For 8 films that contain cadmium, the ionisation energy, band gap and electron affinity were calculated with optB86b-vdW, using VASP, and are given below. All crystals were taken in structures that had already been relaxed with PBEsol.

| crystal | crystal structure | film | ionisation energy (eV) | band gap (eV) | electron affinity (eV) |
|---|---|---|---|---|---|
| CdPbSeS(11-20) | R3m | 4.1 Å | 5.24 | 1.8 | 3.431 |
| MgCd2S3(11-20) | P3m1 | 4.1 Å | 6.31 | 2.5 | 3.844 |
| HgCdTe2(11-20) | P3m1 | 6.9 Å | 5.39 | 1.4 | 4.022 |
| CaCd2Sb2(10-11) | P-3m1 | 14.2 Å | 4.49 | 0.4 | 4.058 |
| CdPbTe2(11-20) | R-3m | 8.8 Å | 4.86 | 0.5 | 4.340 |
| ZnCdSeS(11-20) | R3m | 12.0 Å | 5.77 | 1.4 | 4.343 |
| Cd2SeS(11-20) | P3m1 | 8.4 Å | 6.08 | 1.7 | 4.377 |
| ZnCd4Se2S3(100) | Imm2 | 8.2 Å | 6.02 | 1.6 | 4.380 |

Where the ionisation energy was higher, the band gap was usually larger too. One counterexample was ZnCdSeS(11-20), whose ionisation energy of 5.77 eV was higher than that of CdPbSeS(11-20), at 5.24 eV. Its band gap, 1.4 eV, was nevertheless smaller than the 1.8 eV found for CdPbSeS(11-20). The ionisation energy ranged from 4.49 eV for CaCd2Sb2(10-11) to 6.31 eV for MgCd2S3(11-20). A mean ionisation energy of 5.88 eV was found for the 5 crystals that contain sulfur, compared with 4.91 eV for the remaining ones.